## Point defects in crystals that contain selenium, density of states near the Fermi level and defect formation energy

Table of density of states near the Fermi level and defect formation energy for 11 point defects in crystals that contain selenium. The calculations were done in VASP 6.6.1 with r2SCAN.

| crystal | crystal structure | defect | DOS within 0.4 eV of the Fermi level (states/eV per atom) | defect formation energy (eV) |
|---|---|---|---|---|
| In2TeSe | R-3m | In vacancy, cell of 27 atoms | 0.39 | 0.0 |
| Sn4TeSe2S5 | Cm | Se-on-S antisite (site 3 of 4), cell of 24 atoms | 0.09 | 0.2 |
| CdSnTeSe | R3m | Sn vacancy, cell of 27 atoms | 0.25 | 0.4 |
| Cd2SeS | R-3m | H interstitial, cell of 29 atoms | 0.07 | 0.9 |
| PdSe | NiAs type | Se-on-Pd antisite, cell of 36 atoms | 0.53 | 1.4 |
| Sc8Se | P-62m | Sc vacancy (12-fold site), cell of 26 atoms | 1.08 | 1.5 |
| PtTeSe | P3m1 | Se-on-Pt antisite, cell of 27 atoms | 0.28 | 1.9 |
| Cd3Te2Se | C2 | Te-on-Cd antisite (next to 2 Se and 2 Te), cell of 24 atoms | 0.03 | 2.1 |
| In4AgSbSe8 | R3m | Se vacancy (next to 1 Ag and 3 In), cell of 27 atoms | 0.21 | 2.7 |
| TaMo3Se8 | – | Se vacancy (site 2 of 4), sheet, cell of 35 atoms | 0.42 | 3.0 |
| In5CuSe8 | F-43m | Cu-on-Se antisite (next to 1 Cu and 3 In), cell of 28 atoms | 0.19 | 3.3 |

Sorting by defect formation energy leaves the density of states near the Fermi level column without any clear trend. The density of states near the Fermi level runs from 0.03 states/eV per atom for the Te-on-Cd antisite in Cd3Te2Se up to 1.08 states/eV per atom for the Sc vacancy in Sc8Se. Defect energies are for neutral defects, with atoms exchanged with the pure elements.